### Table: density, elastic constant C13, elastic constant C33 and elastic constant C11 of crystals that contain titanium

This table gives calculated values of the density, elastic constant C13, elastic constant C33 and elastic constant C11 for 13 crystals that contain titanium. All calculations were carried out with SevenNet-l3i5 in SevenNet.

| crystal | structure | density (g/cm³) | C13 (GPa) | C33 (GPa) | C11 (GPa) |
|---|---|---|---|---|---|
| TiMo2C3 | P-6m2 | 7.31 | 194.0 | 697.7 | 502 |
| TiMoCN | P4/mmm | 7.05 | 134.4 | 670.9 | 441 |
| HfTi2CN2 | P3m1 | 8.20 | 175.0 | 439.6 | 437 |
| Ti3NbN4 | P4/mmm | 6.08 | 184.6 | 551.1 | 431 |
| TiNbCo8Mo2 | P3m1 | 9.04 | 172.0 | 341.9 | 356 |
| Ti2Nb3VN6 | P3m1 | 6.92 | 232.6 | 362.6 | 356 |
| TiMoC | R3m | 6.80 | 149.7 | 266.9 | 287 |
| TiH2 | I4/mmm | 3.85 | 149.8 | 153.0 | 238 |
| Ti2GaN | R3m | 5.68 | 104.4 | 278.9 | 232 |
| LiTi2O3 | P-3m1 | 4.40 | 94.8 | 162.9 | 221 |
| Ti2Al5Cu2Rh5 | P4mm | 7.42 | 171.0 | 185.3 | 174 |
| TiVO4 | I-4m2 | 3.88 | 113.2 | 161.5 | 155 |
| BaTiTe3 | P3m1 | 5.64 | 32.5 | 33.7 | 27 |

Crystals with a higher elastic constant C33 tend to have a higher density as well, although the trend is not perfect. Compare Ti3NbN4 with Ti2Al5Cu2Rh5: Ti3NbN4 has the higher elastic constant C33 (551.1 GPa against 185.3 GPa) but the lower density (6.08 g/cm³ against 7.42 g/cm³). TiMoCN and TiNbCo8Mo2 also go against the trend. The elastic constant C33 of TiMoCN is higher than that of TiNbCo8Mo2 (670.9 GPa and 341.9 GPa respectively), but the density of TiMoCN, at 7.05 g/cm³, is lower than the 9.04 g/cm³ found for TiNbCo8Mo2.